Films with (110) faces: calculated mean nearest-neighbour distance and surface energy

The table that follows reports the mean nearest-neighbour distance and surface energy of 10 films with (110) faces, each calculated with PET-MAD-S 1.6 in UPET.

| crystal | crystal structure | film | mean nearest-neighbour distance (Å) | surface energy (J/m²) |
|---|---|---|---|---|
| ScN(110) | rock salt | 4.7 Å | 2.186 | 3.35 |
| Al2RhIr(110) | P4/mmm | 8.4 Å | 2.540 | 2.16 |
| CuSi2N3(110) | Cmc2_1 | 4.7 Å | 1.712 | 1.67 |
| Hf5C2N3(110) | I4/mmm | 9.1 Å | 2.207 | 1.58 |
| AlP(110) | zinc blende | 11.7 Å | 2.342 | 0.98 |
| Ag2O3(110) | Fdd2 | 8.1 Å | 1.885 | 0.82 |
| AlAs(110) | zinc blende | 4.1 Å | 2.390 | 0.68 |
| AlCuS2(110) | I-42d | 3.8 Å | 2.206 | 0.50 |
| CuBSe2(110) | I-42d | 5.6 Å | 2.082 | 0.32 |
| TlI(110) | rock salt | 15.1 Å | 3.381 | 0.16 |

The highest surface energy in the table belongs to ScN(110) (3.35 J/m²), and the lowest belongs to TlI(110) (0.16 J/m²). Across these crystals, knowing the surface energy says little about the mean nearest-neighbour distance. The 3 crystals that contain nitrogen have a mean surface energy of 2.20 J/m², while the others average 0.80 J/m².